**Maximum gap near the Fermi level, distance to the site's neighbours and change in volume per atom, vanadium-doped crystals that contain sulfur**

The table lists maximum gap near the Fermi level, distance to the site's neighbours and change in volume per atom for 6 vanadium-doped crystals that contain sulfur. All values are calculated with rVV10 in the unnamed plane-wave code.

```
crystal,crystal structure,defect,max. gap near the Fermi level (eV),mean distance to neighbours (Å),change in volume (%)
WMoTe3S,P3m1,"V-doped, cell of 24 atoms",0.2,2.702,-0.202
WMoSe3S,Pmn2_1,"V-doped, cell of 24 atoms",0.6,2.499,-0.662
Sb2S3,Pnma,"V-doped, cell of 40 atoms",0.3,2.497,-2.449
MoS2,P6_3/mmc,"V-doped, cell of 24 atoms",0.5,2.381,-0.925
W3MoS8,P-6m2,"V-doped, cell of 48 atoms",0.7,2.379,-0.471
SiS2,Ibam,"V-doped, cell of 36 atoms",0.7,2.230,0.023
```

Of all entries, V-doped WMoTe3S has the largest distance to the site's neighbours and V-doped SiS2 the smallest distance to the site's neighbours, with 2.702 Å and 2.230 Å. Crystals with a larger maximum gap near the Fermi level mostly have a smaller distance to the site's neighbours.

For V-doped WMoSe3S the maximum gap near the Fermi level is larger than for V-doped Sb2S3 (0.6 eV, 0.3 eV), but the distance to the site's neighbours is larger (2.499 Å, 2.497 Å). The 3 crystals that contain tungsten have a mean distance to the site's neighbours of 2.527 Å, the others 2.369 Å.